**A look at Young's modulus, band gap and volume per atom in crystals that contain oxygen**

For 17 crystals that contain oxygen, we calculated the Young's modulus, band gap and volume per atom. The calculations used optPBE-vdW and were carried out in VASP.

\begin{tabular}{lrrr}
\hline
crystal & Young's modulus (GPa) & band gap (eV) & volume per atom (Å³) \\
\hline
BeO (rock salt) & 340 & 8.312 & 6.1 \\
BaSiO3 (cubic perovskite) & 300 & 1.182 & 11.2 \\
MgO (rock salt) & 295 & 4.732 & 9.6 \\
KLiTa2O6 (Fm-3m) & 288 & 2.249 & 12.8 \\
NbAlO4 (P2\_12\_12) & 258 & 2.271 & 10.4 \\
Mg2GeSnO6 (R3) & 214 & 2.989 & 10.9 \\
CaO (rock salt) & 185 & 3.715 & 14.2 \\
SrO (rock salt) & 141 & 3.366 & 17.6 \\
TaNbBi2O8 (P2) & 130 & 2.410 & 13.7 \\
CdO (rock salt) & 123 & 0.000 & 13.7 \\
SrAgO2 (P4/mmm) & 122 & 0.000 & 15.4 \\
Sc2InCu3O6 (C2/m) & 108 & 1.737 & 13.6 \\
InCuO2 (R-3m) & 97 & 0.281 & 14.4 \\
BaO (rock salt) & 94 & 2.162 & 21.7 \\
InAgO2 (R-3m) & 82 & 0.272 & 15.4 \\
SnPb3O6 (R3) & 61 & 1.547 & 17.2 \\
CO2 (P4\_2/mnm) & 9 & 6.396 & 14.6 \\
\hline
\end{tabular}

There is a clear tendency here. The Young's modulus is usually lower when the volume per atom is larger. Compare SrO with InCuO2. The volume per atom is 17.6 Å³ for SrO and 14.4 Å³ for InCuO2. The Young's modulus is 141 GPa for SrO and 97 GPa for InCuO2. So SrO has the larger volume per atom but the higher Young's modulus. The Young's modulus spans a range from 9 GPa for CO2 to 340 GPa for BeO.